## Results for sheets that contain iodine: in-plane Young's modulus and minimum direct gap

Calculations with PBEsol in SIESTA 5.4.2 gave the in-plane Young's modulus and minimum direct gap of the 6 sheets that contain iodine shown below.

| crystal | in-plane Young's modulus (N/m) | minimum direct gap (eV) |
|---|---|---|
| LiAlI4 | 27 | 1.905 |
| NbS2I2 | 41 | 1.446 |
| SrSnI2F2 | 51 | 2.361 |
| GeSnI2F2 | 53 | 2.011 |
| CaSnI2F2 | 55 | 2.319 |
| BiIO | 85 | 1.870 |

SrSnI2F2 shows the largest minimum direct gap of the set, 2.361 eV, and NbS2I2 the smallest, 1.446 eV. The data give no clear trend of in-plane Young's modulus with minimum direct gap. The 3 crystals that contain tin have a mean minimum direct gap of 2.230 eV, against 1.740 eV for the others.